Table of band gap and effective electron mass for crystals of three elements

Below are calculated values of the band gap and effective electron mass for 17 crystals of three elements. The method is PBEsol+D3, and the program is SIESTA. The crystal structures had been relaxed with r2SCAN before these calculations.

| crystal | band gap (eV) | electron mass (mₑ) |
|---|---|---|
| Al2SiO5 (P-1) | 5.6 | 0.41 |
| Si3GeO8 (C2) | 4.9 | 0.68 |
| SiCO4 (I4_1md) | 4.8 | 0.51 |
| Al3InO6 (R3) | 3.7 | 0.36 |
| Al2CdS4 (I-4) | 2.8 | 0.26 |
| AlInO3 (R3c) | 2.4 | 0.28 |
| SnSiO4 (P2) | 2.1 | 0.46 |
| MgZnO2 (Cm) | 1.9 | 0.26 |
| AlIn3O6 (R3) | 1.7 | 0.20 |
| Zn2SeS (R3m) | 1.6 | 0.13 |
| MgZn3O4 (Pm) | 1.3 | 0.20 |
| Al2In3P5 (I-4m2) | 1.2 | 0.17 |
| Sr3Si2As4 (C2/c) | 1.0 | 0.39 |
| Sr3Si2P4 (C2/c) | 0.9 | 0.39 |
| Ga2GeS (I-42d) | 0.8 | 0.06 |
| Cd5Te4Se (I-4m2) | 0.6 | 0.05 |
| MgCd3O4 (Amm2) | 0.3 | 0.11 |

The band gap is largest for Al2SiO5, with 5.6 eV. It is smallest for MgCd3O4, with 0.3 eV. Crystals with a larger band gap mostly have a larger effective electron mass as well. There are exceptions.

AlIn3O6 does not fit the pattern when set beside Sr3Si2P4. Its band gap is larger (1.7 eV against 0.9 eV). Its effective electron mass is smaller (0.20 mₑ against 0.39 mₑ). The mean band gap is 2.9 eV for the 10 crystals that contain oxygen. It is 1.3 eV for the remaining crystals.